Here are calculated density, formation energy and maximum zone-centre phonon frequency without LO shift for 13 crystals that contain aluminium. The calculations were done with MACE-MPA-0+D3(BJ) in MACE 0.3.16.

\begin{tabular}{lrrrr}
\hline
crystal & structure & density (g/cm³) & formation energy (eV/atom) & max. phonon at Γ, no LO shift (cm⁻¹) \\
\hline
Al4SbAs3 & P-43m & 3.9 & -0.3167 & 338.46 \\
Al2TeSe & R3m & 4.0 & -0.4543 & 402.57 \\
Al2Au2SeS3 & C2 & 6.1 & -0.6102 & 416.45 \\
Al3Ga2As3P2 & R3m & 3.9 & -0.4285 & 434.88 \\
AlGa2P3 & P3m1 & 3.5 & -0.4682 & 448.06 \\
YAlN2 & P-4m2 & 4.3 & -1.3227 & 584.65 \\
Lu2AlGaIn2N6 & Pm & 9.3 & -0.8694 & 645.19 \\
ScAlGa2O6 & R3 & 5.2 & -2.7671 & 683.91 \\
BaZrAl2O6 & I-42m & 5.8 & -3.1095 & 685.59 \\
Sc3AlGaN5 & I4mm & 4.8 & -1.4701 & 700.60 \\
MgHfAl2O6 & R32 & 6.2 & -3.2099 & 764.82 \\
LuYAl2O6 & Imm2 & 6.9 & -3.5660 & 773.30 \\
Al2GaBN4 & Amm2 & 3.1 & -0.5455 & 1118.05 \\
\hline
\end{tabular}

The highest formation energy in the table belongs to Al4SbAs3 (-0.3167 eV/atom), the lowest to LuYAl2O6 (-3.5660 eV/atom). On the whole, formation energy falls as maximum zone-centre phonon frequency without LO shift rises in this table, with some exceptions.

One case against the trend: for Al2GaBN4 the maximum zone-centre phonon frequency without LO shift is 1118.05 cm⁻¹ and the formation energy is -0.5455 eV/atom, for ScAlGa2O6 the maximum zone-centre phonon frequency without LO shift is 683.91 cm⁻¹ and the formation energy is -2.7671 eV/atom. The higher maximum zone-centre phonon frequency without LO shift here comes with the higher formation energy. Mean formation energy: -3.1631 eV/atom for the 4 crystals that contain oxygen, -0.7206 eV/atom for all others.